The mean nearest-neighbour distance and effective electron mass of 11 crystals that contain silicon are collected here. Each value is the result of a calculation with r2SCAN+D4 in the unnamed plane-wave code.

```
crystal       structure  mean nearest-neighbour distance (Å)  electron mass (mₑ)
GaCuSiO4             Cc                                1.692                1.05
Li2MgSiS4        Pmn2_1                                2.228                0.60
AlAgSiTe4           I-4                                2.583                0.46
SiBPN4               R3                                1.492                1.57
SiS2               Ibam                                2.131                0.90
AlAgSiS4            I-4                                2.207                0.44
Cs2BaSi4           Ima2                                2.867                0.96
K2BaSi4            Ima2                                2.787                0.72
AlAgSiTe2Se2         C2                                2.437                0.59
Al2Ga2SiO8         C2/m                                1.768                0.36
MgAg2SiS4        Pmn2_1                                2.261                0.26
```

No clear trend links the mean nearest-neighbour distances to the effective electron masses in these data. Splitting the table helps here. The 4 crystals that contain silver have a mean effective electron mass of 0.44 mₑ, the others one of 0.88 mₑ.